For 7 crystals of space group P-62m that contain selenium, the lattice parameter c and volume per atom were calculated with r2SCAN, using VASP, and are listed below.

| crystal | c (Å) | volume per atom (Å³) |
|---|---|---|
| Cs5NaSe3 | 5.1603 | 46.1 |
| Rb5NaSe3 | 4.9565 | 41.0 |
| K5AgSe3 | 4.8027 | 36.5 |
| K5NaSe3 | 4.7416 | 36.4 |
| K5CuSe3 | 4.8721 | 35.5 |
| K5LiSe3 | 4.8064 | 35.3 |
| Lu3Sc5Se | 3.6054 | 24.9 |

Ordering the crystals by lattice parameter c shows that the volume per atom is generally larger where the lattice parameter c is larger. The tendency does not hold for K5CuSe3 compared with K5AgSe3. Although the lattice parameter c of K5CuSe3 is larger, at 4.8721 Å against 4.8027 Å, its volume per atom of 35.5 Å³ is smaller than the 36.5 Å³ of K5AgSe3. The lattice parameter c is largest for Cs5NaSe3, at 5.1603 Å, and smallest for Lu3Sc5Se, at 3.6054 Å. The 3 crystals that contain sodium have a mean lattice parameter c of 4.9528 Å, the others a mean of 4.5217 Å. In the series K5NaSe3 4.7416 Å, Rb5NaSe3 4.9565 Å, Cs5NaSe3 5.1603 Å, one element moves down a group of the periodic table, and the lattice parameter c rises at every step.